Crystals that contain arsenic, calculated maximum zone-centre phonon frequency without LO shift and volume per atom

The table lists 12 crystals that contain arsenic with their maximum zone-centre phonon frequency without LO shift and volume per atom, calculated with MACE-MPA-0 in MACE.

| crystal | structure | max. phonon at Γ, no LO shift (cm⁻¹) | volume per atom (Å³) |
|---|---|---|---|
| La3PbAs3S | P-6m2 | 263.0 | 33.364 |
| GaAgAsCl | I2_12_12_1 | 259.5 | 27.254 |
| Al5SbAs5P | Cm | 412.8 | 23.746 |
| AlGa4As5 | I-4 | 325.1 | 23.581 |
| BaNi2SbAs | I4mm | 195.9 | 21.993 |
| Ga5As2P3 | R3m | 356.5 | 21.948 |
| Cu4Sn4AsP3 | P-43m | 174.1 | 21.502 |
| Ca3Cu3SbAsP | P-6 | 254.3 | 19.940 |
| EuPdRuAs2 | P4/nmm | 223.4 | 19.325 |
| Al4In2As3N3 | Cm | 623.5 | 17.798 |
| VCrAs2 | P-3m1 | 237.3 | 15.853 |
| Zr2AuAsO6 | P4/mmm | 697.6 | 13.695 |

The maximum zone-centre phonon frequency without LO shift ranges from 174.1 cm⁻¹ for Cu4Sn4AsP3 to 697.6 cm⁻¹ for Zr2AuAsO6. The volume per atom does not follow the maximum zone-centre phonon frequency without LO shift in any clear way here. Mean maximum zone-centre phonon frequency without LO shift: 453.8 cm⁻¹ for the 3 crystals that contain aluminium, 295.7 cm⁻¹ for all others.